Here 16 sheets that contain sulfur are compared by their minimum direct gap and mean nearest-neighbour distance, each value calculated with PBE+D3(BJ) as implemented in the unnamed code.

| crystal | form | minimum direct gap (eV) | mean nearest-neighbour distance (Å) |
|---|---|---|---|
| WMoS4 | 3 layers | 1.569 | 2.403 |
| SiS2 | 3 layers | 3.219 | 2.139 |
| GaInTeS | single layer | 1.561 | 2.601 |
| In3TeSeS | 3 layers | 0.817 | 2.645 |
| PtS2 | 3 layers | 1.101 | 2.392 |
| ZrHf2S6 | 2 layers | 1.167 | 2.544 |
| MoSeS | 5 layers | 1.204 | 2.440 |
| Sn3Se5S | 2 layers | 0.711 | 2.681 |
| Cu2WS4 | 2 layers | 1.713 | 2.260 |
| Mo3Se5S | 3 layers | 1.085 | 2.483 |
| SnSeS | 4 layers | 0.804 | 2.642 |
| GeSnSe3S | 2 layers | 0.404 | 2.545 |
| GeSnSe2S2 | single layer | 0.448 | 2.522 |
| Sb4Te2SeS3 | 3 layers | 0.209 | 2.782 |
| BiSb3Te5S | single layer | 0.640 | 2.774 |
| Bi2TeSeS | 3 layers | 0.513 | 2.896 |

At the top of the range stands SiS2, with a minimum direct gap of 3.219 eV. At the bottom stands Sb4Te2SeS3, with 0.209 eV. As a rule, though not without exceptions, a larger minimum direct gap goes with a smaller mean nearest-neighbour distance in this table. Against the tendency, In3TeSeS combines a larger minimum direct gap than GeSnSe2S2 (0.817 eV against 0.448 eV) with a mean nearest-neighbour distance that is larger (2.645 Å against 2.522 Å). Turning to GaInTeS and Mo3Se5S, we meet another exception. The minimum direct gap is larger for GaInTeS (1.561 eV) than for Mo3Se5S (1.085 eV), yet the mean nearest-neighbour distance of GaInTeS is larger, at 2.601 Å compared with 2.483 Å for Mo3Se5S. Splitting the table helps. For the 9 crystals that contain selenium, the mean minimum direct gap is 0.688 eV, and for the remaining ones it is 1.567 eV.